**Crystals of space group P-6m2: calculated elastic constant C12, maximum zone-centre phonon frequency without LO shift, mean nearest-neighbour distance and minimum optical phonon frequency**

The table below gives elastic constant C12, maximum zone-centre phonon frequency without LO shift, mean nearest-neighbour distance and minimum optical phonon frequency for 12 crystals of space group P-6m2. All values were obtained from MACE-MPA-0 calculations carried out in MACE.

```
crystal,C12 (GPa),"max. phonon at Γ, no LO shift (cm⁻¹)",mean nearest-neighbour distance (Å),min. optical phonon at Γ (cm⁻¹)
Li2SnPbO4,91,574,2.1305,57.53
TaVBe2Ga2,76,558,2.3649,145.79
VMnFe4,75,292,2.4291,39.42
Co4GeSn,196,290,2.4146,-89.07
Pd4SiGe,239,265,2.5692,-96.62
Pd8SiGe3,219,253,2.5786,-59.26
Ge3Sn,46,251,2.5109,38.20
Co3Pd,147,245,2.4869,93.28
LaGaGe,44,242,2.7643,-76.91
MnFe2Pd,120,216,2.5215,74.02
NiPtRh6,198,215,2.6840,93.08
Ag2AuSn,59,137,2.9323,40.85
```

Of all entries, Pd4SiGe shows the highest elastic constant C12 and LaGaGe the lowest, at 239 GPa and 44 GPa respectively. Sorting the crystals by elastic constant C12 does not bring any clear order into their minimum optical phonon frequencies. Taking only the 4 crystals that contain palladium, the mean elastic constant C12 comes to 181 GPa. Over all other entries it is 98 GPa.

Negative entries in the table of phonon frequencies correspond to imaginary frequencies. Their presence shows that the structure, as given, is not stable.